## Films that contain ruthenium compared by surface energy and density of states near the Fermi level

For 12 films that contain ruthenium, surface energy and density of states near the Fermi level were computed using PBEsol in the unnamed code, and the results are collected below.

| crystal | crystal structure | film | surface energy (J/m²) | DOS within 0.2 eV of the Fermi level (states/eV per atom) |
|---|---|---|---|---|
| Zn3Ru(100) | I4/mmm | 5.6 Å | 1.9 | 0.85 |
| PdRu3(111) | Cu3Au type | 17.5 Å | 2.4 | 1.23 |
| Al6CoNiRu4(010) | Cmmm | 6.2 Å | 2.5 | 0.75 |
| Co4Ru(001) | C2/m | 5.3 Å | 3.1 | 1.55 |
| IrRu(100) | C2/m | 17.5 Å | 2.8 | 1.05 |
| RuO2(110) | Pa-3 | 6.8 Å | 1.9 | 0.60 |
| Co2RhRu2(11-20) | R3m | 7.8 Å | 2.9 | 1.49 |
| Al3CoRu2(100) | Cmmm | 8.3 Å | 2.5 | 0.93 |
| PtRu3(100) | Imm2 | 8.1 Å | 3.3 | 1.45 |
| Al3NiRu(100) | I4mm | 7.6 Å | 2.5 | 0.51 |
| TaNb3Ru4(010) | Cmmm | 17.8 Å | 3.2 | 0.85 |
| PdRuGe2(100) | P2_1 | 9.7 Å | 1.1 | 0.34 |

Between PdRuGe2(100) (0.34 states/eV per atom) and Co4Ru(001) (1.55 states/eV per atom) lies the whole spread of density of states near the Fermi level in this table. Sorting by surface energy puts the crystals roughly, but not strictly, in order of rising density of states near the Fermi level. Al3NiRu(100) and Zn3Ru(100) go against this: Al3NiRu(100) has the higher surface energy (2.5 J/m² against 1.9 J/m²), yet its density of states near the Fermi level is lower, 0.51 states/eV per atom against 0.85 states/eV per atom.